Computed defect formation energy and density of states near the Fermi level for point defects in crystals that contain ruthenium

This table covers 13 point defects in crystals that contain ruthenium. For each it gives defect formation energy and density of states near the Fermi level, as calculated with PBEsol using SIESTA.

```
crystal,crystal structure,defect,defect formation energy (eV),DOS within 0.4 eV of the Fermi level (states/eV per atom)
TiNbRuMo,F-43m,"Ti-on-Mo antisite, cell of 32 atoms",-0.79,0.7
Al2CuRu,Cmmm,"Ru-on-Cu antisite (next to 8 Al, 3 Cu and 3 Ru), cell of 32 atoms",-0.75,0.3
Al2Ru,P4/mmm,"Ru interstitial, cell of 25 atoms",-0.73,0.4
ScRu,R-3m,"Sc-on-Ru antisite, +2% biaxial strain in the (111) plane, cell of 32 atoms",-0.72,0.7
Al4CuRu,P4/mmm,"B interstitial, cell of 25 atoms",0.11,0.3
NiRuSi,Pm,"Si-on-Ru antisite (site 1 of 4), cell of 24 atoms",0.29,0.6
LiIn2Ru,Heusler,"Li vacancy, cell of 31 atoms",0.72,0.5
HgRu2Si,P4/mmm,"Ru vacancy, cell of 31 atoms",1.00,0.8
AlRu,R-3m,"Ru-on-Al antisite, −1.5% biaxial strain in the (111) plane, cell of 32 atoms",1.17,0.8
Al4CoNiRu2,R-3m,"Co-on-Al antisite (8-fold site), cell of 32 atoms",2.09,0.4
Ni3RuSi8,Pm-3m,"Si vacancy, cell of 23 atoms",2.13,0.3
RuO2,P4_2/mnm,"O interstitial, cell of 25 atoms",4.60,0.6
RuPbO4,P-42_1m,"Ru vacancy, cell of 23 atoms",5.06,0.4
```

At 5.06 eV, the defect formation energy of the Ru vacancy in RuPbO4 is the highest here. The defect formation energy of the Ti-on-Mo antisite in TiNbRuMo, −0.79 eV, is the lowest. The defect formation energy does not follow the density of states near the Fermi level in any clear way. The energies are for neutral defects. The reference for exchanged atoms is the pure elements.